### Calculated band gap, minimum optical phonon frequency, maximum zone-centre phonon frequency without LO shift and formation energy of crystals that contain oxygen

For each of 6 crystals that contain oxygen, the file records the band gap, minimum optical phonon frequency, maximum zone-centre phonon frequency without LO shift and formation energy as calculated with PBEsol using the unnamed code.

| crystal | structure | band gap (eV) | min. optical phonon at Γ (cm⁻¹) | max. phonon at Γ, no LO shift (cm⁻¹) | formation energy (eV/atom) |
|---|---|---|---|---|---|
| SnC2O6 | C222 | 2.3 | -270 | 1164.3 | -0.89 |
| In2Pb3O6 | I4/mmm | 1.2 | -144 | 581.3 | -1.15 |
| Sr2Zn3As2O2 | I4/mmm | 0.6 | 55 | 478.7 | -1.34 |
| NbSbO4 | Cmmm | 0.4 | -218 | 668.5 | -1.98 |
| V4C3O | Cmmm | 0.0 | 181 | 819.4 | -0.90 |
| SiSnPb2O8 | Immm | 0.0 | 47 | 731.1 | -1.45 |

Sorting the table by band gap shows that the minimum optical phonon frequency is mostly lower where the band gap is larger, though not in every case. In2Pb3O6 and NbSbO4 go against this tendency. The band gap of In2Pb3O6 is larger (1.2 eV compared with 0.4 eV), but its minimum optical phonon frequency, at -144 cm⁻¹, is higher than the -218 cm⁻¹ of NbSbO4.

Imaginary phonon frequencies appear in the table with a minus sign. A structure with one or more of these is not stable in this form.